This table lists the density of states near the Fermi level and maximum atomic spin moment of 15 crystals that contain nickel. All values were calculated with WC in Quantum ESPRESSO 7.5. Keep in mind where the structures come from. They were relaxed earlier with PBEsol.

| crystal | DOS within 0.2 eV of the Fermi level (states/eV per atom) | max. spin moment of an atom (μB) |
|---|---|---|
| FeNiPd2 (P2/m) | 1.0 | 3.084 |
| FeNi3 (Cu3Au type) | 0.7 | 2.901 |
| FeCoNi (Imm2) | 1.1 | 2.549 |
| Fe3Ni (Cu3Au type) | 1.4 | 2.169 |
| CoNi2 (fluorite) | 1.7 | 1.866 |
| Co2NiIr (P-6m2) | 1.2 | 1.839 |
| CoNi3 (P6_3/mmc) | 1.5 | 1.797 |
| CoNi2Cu2 (R-3m) | 1.0 | 1.743 |
| CoNi3 (C2/m) | 1.2 | 1.728 |
| Co2NiCu (P-6m2) | 0.9 | 1.725 |
| CoNi3 (Cu3Au type) | 1.5 | 1.714 |
| Co2NiCu2 (Immm) | 0.9 | 1.650 |
| Ni3Pt (R-3m) | 1.6 | 0.763 |
| Ni3Pd (Cmmm) | 1.6 | 0.743 |
| HfCoNiSi2 (I-4m2) | 0.7 | 0.002 |

For FeNiPd2 the maximum atomic spin moment is 3.084 μB. No crystal in the table goes above that. For HfCoNiSi2 it is 0.002 μB, and none goes below. Now compare density of states near the Fermi level and maximum atomic spin moment. In this table there is no clear relation between them. Compare two groups. Group one: the 4 crystals that contain iron, with a mean maximum atomic spin moment of 2.676 μB. Group two: the rest, with 1.415 μB.